### Table of band gap, formation energy and mean nearest-neighbour distance for crystals that contain oxygen

Below are band gap, formation energy and mean nearest-neighbour distance for 8 crystals that contain oxygen. Every value comes from vdW-DF2 calculations done in VASP.

| crystal | structure | band gap (eV) | formation energy (eV/atom) | mean nearest-neighbour distance (Å) |
|---|---|---|---|---|
| Cs2Rb2Br2O | I4/mmm | 0.0 | -1.6814 | 3.020 |
| BaW2O6 | P-31m | 0.0 | -2.6226 | 2.100 |
| TiVO3 | R3c | 0.3 | -2.9841 | 1.994 |
| CSO | R3m | 4.5 | -0.7965 | 1.307 |
| CO2 | Pa-3 | 6.4 | -1.5416 | 1.176 |
| NaTi2O4 | Imm2 | 0.0 | -3.0409 | 1.981 |
| NaTi2O4 | Pnma | 0.0 | -3.1100 | 2.082 |
| Al2O3 | C2/m | 4.5 | -3.4454 | 1.816 |

Sorting by mean nearest-neighbour distance roughly reverses the order by band gap, with a larger mean nearest-neighbour distance usually meaning a smaller band gap. An exception is TiVO3 against NaTi2O4 (Imm2). Its mean nearest-neighbour distance is larger (1.994 Å against 1.981 Å), yet its band gap is larger (0.3 eV against 0.0 eV). At the top of the range sits Cs2Rb2Br2O, with a mean nearest-neighbour distance of 3.020 Å. CO2 is at the bottom with 1.176 Å.